## Maximum shift of a host atom, outward shift of the neighbours, gap between filled and empty levels and maximum atomic spin moment of point defects in crystals that contain nitrogen

The table lists the maximum shift of a host atom, outward shift of the neighbours, gap between filled and empty levels and maximum atomic spin moment of 8 point defects in crystals that contain nitrogen, as calculated with PBEsol in VASP.

| crystal | crystal structure | defect | max. shift of a host atom (Å) | mean outward shift of neighbours (Å) | gap between filled and empty levels (eV) | max. spin moment of an atom (μB) |
|---|---|---|---|---|---|---|
| Ge2SiN4 | Cc | Ge vacancy (site 1 of 2), cell of 27 atoms | 0.1 | 0.0 | 0.000 | 0.492 |
| Al2Ga3InN6 | Pm | Ga vacancy (site 1 of 3), cell of 23 atoms | 0.2 | 0.2 | 0.000 | 0.471 |
| ScAlN2 | P3m1 | Al vacancy, cell of 35 atoms | 0.4 | 0.3 | 0.196 | 0.437 |
| SiGe3Sn2N8 | C2/m | Ge vacancy (6-fold site), cell of 27 atoms | 0.3 | 0.1 | 0.000 | 0.389 |
| Hf3Si3N8 | R3 | N vacancy (next to 1 Si), cell of 27 atoms | 0.6 | -0.1 | 0.375 | 0.230 |
| Zr3Si3N8 | R3 | N vacancy (next to 1 Si), cell of 27 atoms | 0.5 | -0.1 | 0.307 | 0.217 |
| GaAl3N4 | Pm | N vacancy (site 1 of 4), cell of 31 atoms | 0.1 | 0.0 | 0.160 | 0.175 |
| GaAlN2 | P-4m2 | N vacancy, cell of 31 atoms | 0.1 | 0.0 | 0.000 | 0.131 |

The maximum shift of a host atom mostly increases along with the gap between filled and empty levels. This does not hold for the N vacancy in GaAl3N4 and the Ge vacancy in SiGe3Sn2N8. The gap between filled and empty levels of the N vacancy in GaAl3N4 is larger, 0.160 eV against 0.000 eV, while its maximum shift of a host atom is smaller, 0.1 Å against 0.3 Å.